The table lists the distance to the site's neighbours and change in volume per atom of 14 point defects in crystals that contain hafnium, as calculated with PET-OMAD-S in UPET.

| crystal | crystal structure | defect | mean distance to neighbours (Å) | change in volume (%) |
|---|---|---|---|---|
| Hf8C5 | R-3m | W-doped, cell of 26 atoms | 2.14 | −1.89 |
| Hf2NbN3 | P-3m1 | Ta-doped, cell of 24 atoms | 2.20 | −0.13 |
| HfTi3AlN3 | P-3m1 | 16.7% O | 2.22 | 0.02 |
| Zr2HfCN2 | P3m1 | Ti-doped, cell of 24 atoms | 2.24 | −1.39 |
| HfNbC2 | P4/mmm | Zr-doped, cell of 32 atoms | 2.28 | 0.24 |
| Hf5TiC2N4 | C2/m | 10% Zr | 2.29 | 0.27 |
| HfN | rock salt | 25% Sn | 2.29 | 5.60 |
| Zr2HfN3 | P-3m1 | O-doped, cell of 24 atoms | 2.33 | 0.09 |
| HfNbAlC | P-3m1 | P-doped, cell of 32 atoms | 2.33 | 2.56 |
| Hf6TaC7 | C2/m | 14.3% B | 2.35 | 1.70 |
| Zr2Hf2CN3 | P3m1 | Sn-doped, cell of 32 atoms | 2.39 | 1.28 |
| HfC | rock salt | S-doped, cell of 54 atoms | 2.46 | 1.44 |
| Zr2Hf3C5 | R-3m | 6.67% P | 2.47 | 2.52 |
| HfTi3Si8 | Amm2 | Ga-doped, cell of 36 atoms | 2.55 | 0.46 |

Among the crystals listed, the change in volume per atom is largest for HfN with 25% Sn at 5.60 % and smallest for W-doped Hf8C5 at −1.89 %. Where the distance to the site's neighbours is larger, the change in volume per atom is usually larger too.

Ga-doped HfTi3Si8 does not follow this tendency. Compared with HfN with 25% Sn, it has the larger distance to the site's neighbours (2.55 Å against 2.29 Å), but the smaller change in volume per atom (0.46 % against 5.60 %). For Zr-doped HfNbC2 and HfN with 25% Sn, the distance to the site's neighbours is almost the same (2.28 Å, 2.29 Å), whereas the change in volume per atom is clearly different (0.24 %, 5.60 %).